**Table of formation energy, density and volume per atom for crystals that contain iridium**

For 9 crystals that contain iridium, the formation energy, density and volume per atom were calculated with vdW-DF-C09 using SIESTA. The values are given below. The column with the mean atomic mass is derived from the formula, not from the calculated results.

| crystal | structure | formation energy (eV/atom) | mean atomic mass (u) | density (g/cm³) | volume per atom (Å³) |
|---|---|---|---|---|---|
| IrRu | C2/m | −0.0383 | 146.6 | 17.7 | 13.8 |
| IrRu3 | Imm2 | −0.0467 | 123.9 | 15.1 | 13.6 |
| LaIr5 | P6/mmm | −0.2179 | 183.3 | 17.4 | 17.5 |
| Ta3AlCo6Ir2 | Cm | −0.2801 | 109.0 | 13.9 | 13.0 |
| Ir4Si3Ge | R3 | −0.4844 | 115.7 | 14.0 | 13.7 |
| IrSi | P2_13 | −0.6460 | 110.2 | 13.6 | 13.4 |
| Al3RhIr2 | P4/mmm | −0.9825 | 94.7 | 11.7 | 13.5 |
| IrWO4 | P-6m2 | −1.0347 | 73.3 | 10.6 | 11.5 |
| CaIr2O6 | P-31m | −1.5008 | 57.8 | 7.7 | 12.5 |

In terms of volume per atom, LaIr5 comes out on top with 17.5 Å³, and IrWO4 at the bottom with 11.5 Å³. Where a crystal has a larger volume per atom than another, its mean atomic mass is in most cases higher as well. An exception is found for Ir4Si3Ge and IrRu3: Ir4Si3Ge has the larger volume per atom of the two (13.7 Å³ against 13.6 Å³), yet its mean atomic mass is lower (115.7 u against 123.9 u).